The table lists 10 crystals that contain hafnium. For each one it gives the effective electron mass and band gap. All values were calculated with PBE in SIESTA 5.4.2. Before these calculations, the structures had been relaxed with PBEsol.

```
crystal                electron mass (mₑ)  band gap (eV)
Sr2HfTiO6 (Pmm2)                     1.64            2.4
ZrHf3O8 (I-42m)                      0.81            4.4
HfTi3O8 (Cm)                         0.77            2.0
ZrHfTi2O8 (C222)                     0.73            2.2
Ba3ZrHf2O9 (P4/mmm)                  0.50            3.3
Ba2Sr2ZrHf3O12 (P4mm)                0.48            3.5
HfPbN2 (Ima2)                        0.41            2.1
Hf2SiGeO8 (Immm)                     0.40            1.5
ZrHf3Se8 (P-42m)                     0.38            0.4
ZrHf3Se8 (I-42m)                     0.18            0.6
```

The band gap ranges from 0.4 eV for ZrHf3Se8 (P-42m) up to 4.4 eV for ZrHf3O8. As a rule, the effective electron mass goes up with the band gap. It is a tendency, not a law. Ba2Sr2ZrHf3O12 and HfTi3O8 go against the trend. The band gap is 3.5 eV for Ba2Sr2ZrHf3O12 and 2.0 eV for HfTi3O8. But the effective electron mass is 0.48 mₑ for Ba2Sr2ZrHf3O12 and 0.77 mₑ for HfTi3O8, so it is smaller for Ba2Sr2ZrHf3O12. 7 crystals in the table contain oxygen. Their mean band gap is 2.8 eV. For the rest, it is 1.0 eV.

One caution applies. Some of these crystals exist only on paper, and calculations like these do not reveal which ones can be made.